Computed effective electron mass and band gap of some crystals that contain barium

For 14 crystals that contain barium, the following table gives the effective electron mass and band gap. All values were calculated with PBE, using CP2K 2026.2. Before these calculations, the structures were relaxed with r2SCAN.

| crystal | electron mass (mₑ) | band gap (eV) |
|---|---|---|
| BaSrHf2O6 (P4/mmm) | 0.46 | 3.68 |
| Ba3SrHf2O8 (Amm2) | 0.53 | 3.68 |
| BaCaHf2O6 (P4/mmm) | 0.48 | 3.63 |
| BaCaZr2O6 (Cmcm) | 0.64 | 3.52 |
| BaSrZr2O6 (Cmcm) | 0.58 | 3.47 |
| Ba2ZrHfO6 (Fm-3m) | 0.47 | 3.32 |
| Ba3SrSn2O8 (Amm2) | 0.37 | 2.72 |
| Ba2HfTiO6 (Fm-3m) | 0.63 | 2.37 |
| Ba3HfTi2O9 (P-3m1) | 0.62 | 2.10 |
| Ba2MgTeO6 (Fm-3m) | 0.34 | 2.06 |
| Ba2SrTi3O9 (Amm2) | 0.69 | 2.05 |
| BaSiF6 (P2/m) | 0.53 | 1.86 |
| Ba2SrTi3O9 (Pmm2) | 0.58 | 1.77 |
| Ba2SrSn4PbO12 (I4/mmm) | 0.18 | 0.88 |

The effective electron mass and the band gap of these crystals do not appear to be related in any clear way. Among the crystals listed, 3 contain zirconium. Their band gap averages 3.44 eV, compared with 2.44 eV for the others. Compare BaCaZr2O6 and Ba2HfTiO6. Their effective electron mass is almost equal, at 0.64 mₑ and 0.63 mₑ, whereas the band gap is 3.52 eV for the one and 2.37 eV for the other.

With PBE, calculated band gaps usually come out smaller than measured ones.